Elastic constant C13 and elastic constant C11 for crystals of space group I4/mmm

The table below lists the elastic constant C13 and elastic constant C11 of 18 crystals of space group I4/mmm, calculated at the PBEsol level with GPAW 26.7.0.

| crystal | C13 (GPa) | C11 (GPa) |
|---|---|---|
| Ca | 16 | 16.4 |
| Li3In | 25 | 26.6 |
| K6SeS2 | 12 | 32.0 |
| ZrPb3 | 45 | 80.5 |
| SrLi2Ga2 | 20 | 80.7 |
| Pb3SeS2 | 14 | 96.8 |
| CaC2 | 17 | 104.9 |
| InAu2 | 108 | 113.9 |
| Ga3SbS4 | 46 | 127.1 |
| Si | 47 | 140.4 |
| Al3Mo | 84 | 166.6 |
| WAs2 | 65 | 191.3 |
| Ba2TiO4 | 69 | 216.3 |
| Ba2ZrO4 | 70 | 232.2 |
| V2In | 95 | 245.8 |
| V2Al | 102 | 252.0 |
| V2Ga | 115 | 253.4 |
| NbSi2 | 102 | 271.3 |

On the whole, crystals with a higher elastic constant C13 also have a higher elastic constant C11. This does not hold for every pair. InAu2 has the higher elastic constant C13 (108 GPa against 69 GPa for Ba2TiO4), yet its elastic constant C11 is lower: 113.9 GPa against 216.3 GPa. The 3 crystals that contain vanadium have a mean elastic constant C11 of 250.4 GPa, against 126.5 GPa for the remainder.